Computed mean nearest-neighbour distance and band gap for crystals that contain selenium

We ran r2SCANh in VASP on 6 crystals that contain selenium. What came out is the mean nearest-neighbour distance and band gap you see in the table. The mean atomic mass is just the formula, worked out. No calculation needed.

```
crystal	structure	mean nearest-neighbour distance (Å)	band gap (eV)	mean atomic mass (u)
In2AgAsSe2	I-4m2	2.626	0.591	95.1
GaAgSe2	I-42d	2.475	1.432	83.9
NaGa2AgSe4	I-4	2.490	2.122	73.3
NaGaSe2	I-42d	2.524	2.972	62.7
CaSe	rock salt	2.970	3.115	59.5
Mg4Se3S	P-43m	2.504	3.959	45.8
```

Which crystal has the largest mean nearest-neighbour distance? That's CaSe, at 2.970 Å. The smallest belongs to GaAgSe2, at 2.475 Å. The mean atomic mass doesn't tell you much about the mean nearest-neighbour distance here. They aren't related in any clear way.